Using MACE 0.3.16 and MACE-MPA-0, the density and mean nearest-neighbour distance were calculated for 11 crystals of three elements, as listed in the table below.

```
crystal	structure	density (g/cm³)	mean nearest-neighbour distance (Å)
MgCuO2	Pm	4.0	1.951
Th2CoAu3	P-6m2	13.9	2.855
Fe5Co2Pt3	P4/mmm	12.4	2.565
Ni2CuIr	I4/mmm	12.7	2.557
Ba4Ti3O10	Cmce	5.8	2.144
CoPt2Si6	P-3m1	7.5	2.384
FeCoSi4	Imma	4.8	2.326
TaSbO4	Pnna	7.1	1.982
SrZn2Ge2	I4/mmm	5.8	2.759
HfCdO3	Cm	8.7	2.116
Sn3CO8	R3m	3.0	1.689
```

- The largest mean nearest-neighbour distance belongs to Th2CoAu3, and the smallest to Sn3CO8.
- The density mostly rises along with the mean nearest-neighbour distance.
- It does not hold for SrZn2Ge2 and HfCdO3. Here the crystal with the larger mean nearest-neighbour distance, SrZn2Ge2 (2.759 Å against 2.116 Å), is also the one whose density is lower (5.8 g/cm³ against 8.7 g/cm³).
- FeCoSi4 and TaSbO4 are a further exception. FeCoSi4 has the larger mean nearest-neighbour distance (2.326 Å against 1.982 Å), yet its density is lower (4.8 g/cm³ against 7.1 g/cm³).